We calculate the maximum gap near the Fermi level and substitution energy of 6 point defects in crystals that contain arsenic with r2SCAN, using the unnamed plane-wave code, and collect the results in the table below.

```
crystal      crystal structure                      defect  max. gap near the Fermi level (eV)  substitution energy (eV)
GaAs               zinc blende   P-doped, cell of 32 atoms                                0.28                      2.90
InAs               zinc blende  Ru-doped, cell of 32 atoms                                0.32                      2.23
GaInAsP                    R3m  Si-doped, cell of 28 atoms                                0.58                      2.06
Al3BAs4                   P3m1   C-doped, cell of 32 atoms                                0.60                      1.38
Al2In2Sb3As                 Pm  Ge-doped, cell of 32 atoms                                0.68                      1.35
CdAs2                   I4_122  Hf-doped, cell of 24 atoms                                0.22                      0.94
```

Of all entries, Ge-doped Al2In2Sb3As shows the largest maximum gap near the Fermi level (0.68 eV) and Hf-doped CdAs2 the smallest (0.22 eV). In this table the substitution energy does not follow the maximum gap near the Fermi level in any clear way.